Films that contain cobalt: density of states near the Fermi level and net spin moment per atom

The table lists density of states near the Fermi level and net spin moment per atom for 9 films that contain cobalt, calculated with PBEsol in the unnamed plane-wave code.

| crystal | crystal structure | film | DOS within 0.2 eV of the Fermi level (states/eV per atom) | net moment per atom (μB) |
|---|---|---|---|---|
| Co2Ni2Pt(11-20) | R3m | 5.1 Å | 1.35 | 1.06 |
| Co2NiMo2(110) | I4/mmm | 3.7 Å | 1.23 | 0.73 |
| AlCo3Cu5(100) | – | 8 Å, Co at the surface | 1.13 | 0.51 |
| CoCu2(100) | C2/m | 6.1 Å | 1.12 | 0.51 |
| FeCo3(11-20) | P-6m2 | 3.7 Å | 1.12 | 2.06 |
| Co4Pd3(100) | C2/m | 10.4 Å | 1.07 | 1.16 |
| FeCo5(11-20) | P-6m2 | 7.4 Å | 0.94 | 1.85 |
| MnAl2Co(110) | P4/mmm | 5.9 Å | 0.89 | 0.80 |
| ThCo2Si2(100) | I4/mmm | 8.0 Å | 0.57 | 0.00 |

In this table, net spin moment per atom and density of states near the Fermi level appear unrelated. Of all entries, Co2Ni2Pt(11-20) shows the highest density of states near the Fermi level (1.35 states/eV per atom) and ThCo2Si2(100) the lowest (0.57 states/eV per atom).